Results for crystals that contain chlorine: minimum direct gaps

For 7 crystals that contain chlorine, we calculated the minimum direct gaps with LDA, using Elk 10.4.9. The results are collected in the table. Before these calculations, the structures had been relaxed with another method, PBEsol. The mean atomic mass follows from the formula of each crystal, so it is not a calculated result.

| crystal | mean atomic mass (u) | minimum direct gap (eV) |
|---|---|---|
| CsCdCl3 (cubic perovskite) | 70.3 | 2.07 |
| CsAgCl2 (Cmcm) | 77.9 | 2.50 |
| InCl (Cmcm) | 75.1 | 1.08 |
| ZnCl2 (Pnnm) | 45.4 | 3.03 |
| SrCl2 (fluorite) | 52.8 | 5.14 |
| KCl (rock salt) | 37.3 | 4.79 |
| CsKHCl (P4mm) | 52.1 | 2.99 |

Of all crystals in the table, SrCl2 has the largest minimum direct gap (5.14 eV), and InCl has the smallest minimum direct gap (1.08 eV). If you compare the minimum direct gap and the mean atomic mass column, you will see that a larger minimum direct gap mostly goes with a lower mean atomic mass. SrCl2 and ZnCl2 go against this tendency. The minimum direct gap is 5.14 eV for SrCl2 and 3.03 eV for ZnCl2, so it is larger for SrCl2, but the mean atomic mass of SrCl2 is higher: 52.8 u compared with 45.4 u.